For 6 crystals of space group P4/mmm that contain carbon we list here the lattice parameter c, density and formation energy, which were obtained from calculations with RPBE, carried out in SIESTA. The column of mean atomic masses is derived from the formulae and does not depend on the calculations.

| crystal | c (Å) | mean atomic mass (u) | density (g/cm³) | formation energy (eV/atom) |
|---|---|---|---|---|
| HfSiCN | 4.365 | 58.15 | 8.323 | -0.225 |
| TaNbC2 | 4.498 | 74.47 | 10.859 | -0.654 |
| HfTiCN | 4.440 | 63.09 | 9.175 | -1.329 |
| MgAlHC | 4.413 | 16.08 | 2.581 | 0.136 |
| HfNbC2 | 4.579 | 73.85 | 10.162 | -0.816 |
| HfTiC2 | 4.531 | 62.59 | 8.877 | -0.886 |

Comparing the mean atomic mass with the lattice parameter c, one finds that the two mostly rise together, a higher mean atomic mass going with a larger lattice parameter c in most of the table. A departure from this tendency is seen for HfSiCN and MgAlHC. Of the two, HfSiCN has the higher mean atomic mass, 58.15 u compared with 16.08 u, whereas its lattice parameter c, 4.365 Å, is smaller than the 4.413 Å of MgAlHC. Of the crystals listed, HfNbC2 has the largest lattice parameter c, 4.579 Å, and HfSiCN the smallest, at 4.365 Å.